**Results for crystals of four elements: shear modulus, longitudinal speed of sound, Poisson's ratio and density**

In the table, calculated values of the shear modulus, longitudinal speed of sound, Poisson's ratio and density are given for 11 crystals of four elements. The calculations were performed with UPET at the PET-OMat-S level.

| crystal | structure | shear modulus (GPa) | longitudinal speed of sound (km/s) | Poisson's ratio | density (g/cm³) |
|---|---|---|---|---|---|
| HfTi2VN4 | P2/m | 146.21 | 7.582 | 0.263 | 7.9 |
| Ti3Nb3SiGe2 | P-62m | 84.84 | 6.386 | 0.275 | 6.7 |
| Al2Co4SiGe3 | Cm | 70.29 | 6.022 | 0.294 | 6.7 |
| YRe2GeC | Cmcm | 63.42 | 4.969 | 0.350 | 11.1 |
| NiPtSiGe | Pmc2_1 | 57.36 | 4.716 | 0.330 | 10.1 |
| Zn2Cd2SeS3 | Fmm2 | 23.58 | 4.379 | 0.318 | 4.6 |
| In4SbAsP2 | P-42m | 26.14 | 4.070 | 0.271 | 5.0 |
| MnCoPt2B2 | Cm | 43.78 | 4.035 | 0.372 | 13.2 |
| K5NaMnCl8 | Immm | 8.80 | 3.797 | 0.273 | 2.0 |
| CsSnI2Br | P4/mmm | 7.66 | 2.579 | 0.307 | 4.1 |
| CdPb4Te4Se | R3m | 9.59 | 2.537 | 0.380 | 7.7 |

The extremes of the shear modulus are given by HfTi2VN4 with 146.21 GPa at the upper end and by CsSnI2Br with 7.66 GPa at the lower end. The longitudinal speed of sound and the shear modulus are found to rise together in most cases. A departure from this tendency is seen for Zn2Cd2SeS3 and MnCoPt2B2. Although the longitudinal speed of sound of Zn2Cd2SeS3 (4.379 km/s) is higher than that of MnCoPt2B2 (4.035 km/s), its shear modulus is lower, at 23.58 GPa against 43.78 GPa.

Whether all of these crystals can be made is not shown by calculations of this kind, and some of them exist only on paper.